Here we collect 9 crystals of space group P3m1. For each, the volume per atom and maximum zone-centre phonon frequency without LO shift were calculated with PET-MAD-S 1.6, using UPET.

```
crystal     volume per atom (Å³)  max. phonon at Γ, no LO shift (cm⁻¹)
Ga2SbAs                    25.85                                 252.8
Al2Ga5Ge                   21.84                                 314.0
Mg2PBr                     22.87                                 333.2
GaSb2AsP2                  30.27                                 355.2
Al2InAsP4                  22.23                                 428.9
BeGeAs2                    20.05                                 524.7
TaVN                       11.86                                 559.9
Al3GaAs2N6                 12.52                                 820.4
HfSi5Ge3C3                 15.09                                 824.9
```

Crystals with a larger volume per atom mostly have a lower maximum zone-centre phonon frequency without LO shift, although this is a tendency rather than a strict rule. An exception appears with GaSb2AsP2 and Al2Ga5Ge. The maximum zone-centre phonon frequency without LO shift of GaSb2AsP2 is higher (355.2 cm⁻¹, against 314.0 cm⁻¹ for Al2Ga5Ge), even though GaSb2AsP2 has the larger volume per atom (30.27 Å³, against 21.84 Å³). HfSi5Ge3C3 and TaVN form a further exception. The volume per atom of HfSi5Ge3C3 is larger (15.09 Å³ against 11.86 Å³ for TaVN), while the maximum zone-centre phonon frequency without LO shift of HfSi5Ge3C3 is higher, with 824.9 cm⁻¹ against 559.9 cm⁻¹. HfSi5Ge3C3 has the highest maximum zone-centre phonon frequency without LO shift of the table, 824.9 cm⁻¹. At the other end is Ga2SbAs, with 252.8 cm⁻¹.

A word of caution: such calculations say nothing about whether all of these crystals can be made, and some of them exist only on paper.